## Crystals that contain vanadium: electron mean free path at 300 K and basal-plane product of resistivity and mean free path

The table below lists the electron mean free path at 300 K and basal-plane product of resistivity and mean free path of 10 crystals that contain vanadium, calculated with PBEsol in the unnamed code.

| crystal | structure | electron mean free path at 300 K (nm) | basal-plane product of resistivity and mean free path (×10⁻¹⁶ Ω m²) |
|---|---|---|---|
| TaV | P4/mmm | 2.0 | 3.96 |
| Ta2V | I4/mmm | 2.3 | 4.25 |
| V3Mo | P4/mmm | 2.8 | 4.36 |
| V2Al | I4/mmm | 3.9 | 7.79 |
| TiVCN | R3m | 3.3 | 8.04 |
| VSe | WC type | 5.8 | 12.63 |
| Ta2VMoC2 | P3m1 | 8.1 | 13.54 |
| ZrTaV2Ge2 | P4mm | 6.8 | 13.89 |
| VSb2 | I4/mcm | 2.9 | 17.32 |
| Ta2NbVC2 | P3m1 | 12.6 | 30.61 |

In general, where the basal-plane product of resistivity and mean free path is larger, the electron mean free path at 300 K is longer too, with some exceptions. VSb2 does not fit this tendency. Its basal-plane product of resistivity and mean free path is larger than that of VSe (17.32 ×10⁻¹⁶ Ω m² against 12.63 ×10⁻¹⁶ Ω m²), yet its electron mean free path at 300 K is shorter (2.9 nm against 5.8 nm). Splitting the table helps here: 3 crystals contain carbon, with a mean electron mean free path at 300 K of 8.0 nm, against 3.8 nm for the others. Ta2NbVC2 has the longest electron mean free path at 300 K in the table, at 12.6 nm, and TaV the shortest, at 2.0 nm.